## Point defects in crystals that contain sulfur, defect formation energy and outward shift of the neighbours

We ran PET-OMat-S calculations in UPET 0.3.1 for 15 point defects in crystals that contain sulfur. The table gives the resulting defect formation energy and outward shift of the neighbours for each of them.

```
crystal      crystal structure                                             defect  defect formation energy (eV)  mean outward shift of neighbours (Å)
AlPS4                      I-4                        S vacancy, cell of 29 atoms                          1.63                                 -0.32
Zn4SeS3                   P3m1                       Se vacancy, cell of 31 atoms                          3.31                                 -0.24
Mg8SeS7                   P3m1          S vacancy (site 6 of 7), cell of 47 atoms                          4.33                                 -0.19
Rb4Ni3Pd3S8                 C2  Ni-on-Pd antisite (site 3 of 3), cell of 36 atoms                          0.04                                 -0.14
CoSbS                    P2_13                        S vacancy, cell of 23 atoms                          2.74                                 -0.04
NbRe3Te4S4                 R3m        Te vacancy (next to 3 Re), cell of 23 atoms                          2.82                                  0.01
ZnCd5Te5S                 P3m1         Cd vacancy (site 4 of 5), cell of 35 atoms                          2.46                                  0.08
SnS2                         –                 S vacancy, sheet, cell of 35 atoms                          0.98                                  0.10
SnPb6Se6S                  R3m         Se vacancy (site 2 of 6), cell of 41 atoms                          2.09                                  0.10
Ga3SbS4                 I4/mmm   S-on-Ga antisite (site 1 of 2), cell of 32 atoms                          1.25                                  0.17
Li2Mg3As2S              P4/mmm         Mg vacancy (6-fold site), cell of 31 atoms                          2.08                                  0.18
Na2SO4                    Fddd                       Na vacancy, cell of 41 atoms                          3.94                                  0.18
MgSc2S4                 spinel                       Sc vacancy, cell of 27 atoms                          7.47                                  0.25
Hf3TeS5                      –  Hf vacancy (6-fold site), sheet, cell of 26 atoms                          6.06                                  0.33
TiSn3TeS7                  R3m                       Sn vacancy, cell of 23 atoms                          2.11                                  0.35
```

Of all crystals here, the S vacancy in AlPS4 comes out with the smallest outward shift of the neighbours, -0.32 Å. At the other end is the Sn vacancy in TiSn3TeS7, with 0.35 Å. There is no clear connection between the defect formation energy and the outward shift of the neighbours of these crystals. Among the entries, 3 crystals contain selenium. Their outward shift of the neighbours averages -0.11 Å, and that of the other crystals 0.10 Å. Each defect is neutral, and its energy assumes that atoms are exchanged with the pure elements.